Worked example: basal-plane product of resistivity and mean free path and elastic constant C12 of crystals of space group P6/mmm

The table below lists the basal-plane product of resistivity and mean free path and elastic constant C12 of 15 crystals of space group P6/mmm, all calculated with PBEsol in the unnamed plane-wave code.

| crystal | basal-plane product of resistivity and mean free path (×10⁻¹⁶ Ω m²) | C12 (GPa) |
|---|---|---|
| MoB2 | 5.50 | 144.3 |
| YC2 | 5.77 | 145.7 |
| TaB2 | 5.78 | 148.3 |
| NbB2 | 6.16 | 123.3 |
| MgCu2 | 7.33 | 87.7 |
| VB2 | 7.57 | 125.5 |
| Cu2Mo | 9.28 | 142.9 |
| NaCu2 | 9.66 | 53.0 |
| LiPt5 | 11.18 | 121.2 |
| In2Ni3Au | 11.50 | 124.9 |
| In2Ni3Sn | 16.81 | 113.2 |
| SrGa2Au3 | 16.83 | 63.5 |
| Ni3CuSn2 | 25.63 | 113.9 |
| TaCu2 | 28.46 | 122.9 |
| BaLi5 | 31.39 | 8.8 |

Crystals with a larger basal-plane product of resistivity and mean free path mostly have a lower elastic constant C12, although this is a tendency rather than a strict rule. The tendency does not hold for TaCu2 and NaCu2. The basal-plane product of resistivity and mean free path of TaCu2 is larger, 28.46 ×10⁻¹⁶ Ω m² against 9.66 ×10⁻¹⁶ Ω m², but its elastic constant C12, 122.9 GPa, is higher than that of NaCu2, 53.0 GPa. Consider VB2 7.57 ×10⁻¹⁶ Ω m², NbB2 6.16 ×10⁻¹⁶ Ω m², TaB2 5.78 ×10⁻¹⁶ Ω m². Only one element changes, down a group, and the basal-plane product of resistivity and mean free path goes down at every step. If we take only the 4 crystals that contain boron, we find a mean basal-plane product of resistivity and mean free path of 6.25 ×10⁻¹⁶ Ω m², compared with 15.80 ×10⁻¹⁶ Ω m² for all others.